### Crystals that contain tantalum: density, elastic constant C11, minimum optical phonon frequency and bulk modulus

The values in this table are calculated density, elastic constant C11, minimum optical phonon frequency and bulk modulus for 16 crystals that contain tantalum, obtained with PET-OMAD-S as implemented in UPET 0.3.1.

```
crystal	density (g/cm³)	C11 (GPa)	min. optical phonon at Γ (cm⁻¹)	bulk modulus (GPa)
TaW4CN4 (P-6m2)	15.946	566	59	356
HfTa3C4 (P4/mmm)	14.244	494	96	288
Ta3InC (Pm-3m)	14.063	329	138	202
TaMoN (P4/nmm)	13.281	482	119	307
TaInNi2 (Heusler)	12.098	219	138	185
TaWMo3N5 (P3m1)	11.885	515	67	333
TaRuSb (half-Heusler)	11.679	267	156	192
TaNbC2 (R-3m)	11.252	474	98	290
HfTaC2 (R3m)	10.864	279	91	190
TiTaNb2 (Heusler)	9.986	170	121	139
ZrTaNb2N4 (P-6m2)	9.937	484	105	281
TaNb2C3 (P-6m2)	9.842	429	108	264
Ti3Ta2 (P3m1)	9.703	176	21	141
ZrTaV2N4 (R-3m)	9.124	405	-210	280
TaInC2 (P6_3mc)	8.809	232	48	148
TaWMo2Si8 (I-4m2)	7.964	406	137	198
```

Of all entries, TaW4CN4 has the highest bulk modulus (356 GPa) and TiTaNb2 the lowest (139 GPa). Across the table, the bulk modulus tends to be higher in crystals whose elastic constant C11 is higher. HfTa3C4 departs from this pattern relative to TaMoN. Its elastic constant C11 is higher, 494 GPa against 482 GPa, while its bulk modulus is lower, 288 GPa against 307 GPa. Of the crystals, 5 contain nitrogen. Their mean bulk modulus is 311 GPa, compared with 203 GPa for the remainder. Any negative value in the phonon column represents an imaginary frequency. Such a value means that this form of the structure is not stable.